**Table of bulk modulus, mean nearest-neighbour distance and band gap for crystals of space group C2/m that contain oxygen**

This table contains 11 crystals of space group C2/m that contain oxygen. For each, the bulk modulus, mean nearest-neighbour distance and band gap were calculated with r2SCAN in VASP.

```
crystal   bulk modulus (GPa)  mean nearest-neighbour distance (Å)  band gap (eV)
SiO2                   256.6                               1.7689          6.836
Al2O3                  207.4                               1.7854          5.565
Y2Si2O7                148.8                               1.7414          5.443
MgTa2O6                124.2                               1.8847          4.924
TiO2                   199.5                               1.8563          3.191
GeO2                   196.0                               1.8894          2.973
AgNbO3                  67.1                               1.9561          2.053
MgVO2                  182.1                               2.0846          1.554
NbCuO3                  55.5                               1.8424          1.260
Sr6Si2SO                40.9                               2.7237          0.923
Ca6Si2SO                51.1                               2.5471          0.892
```

Crystals with a larger band gap tend to have a higher bulk modulus. Y2Si2O7 and TiO2 depart from this tendency. The band gap of Y2Si2O7 is larger (5.443 eV against 3.191 eV), but its bulk modulus is lower (148.8 GPa against 199.5 GPa).

The comparison of MgTa2O6 with GeO2 gives a further exception. Although the band gap of MgTa2O6 is larger (4.924 eV against 2.973 eV), its bulk modulus is lower than that of GeO2 (124.2 GPa against 196.0 GPa). In the table, the bulk modulus of SiO2 (256.6 GPa) is the highest, and that of Sr6Si2SO (40.9 GPa) the lowest.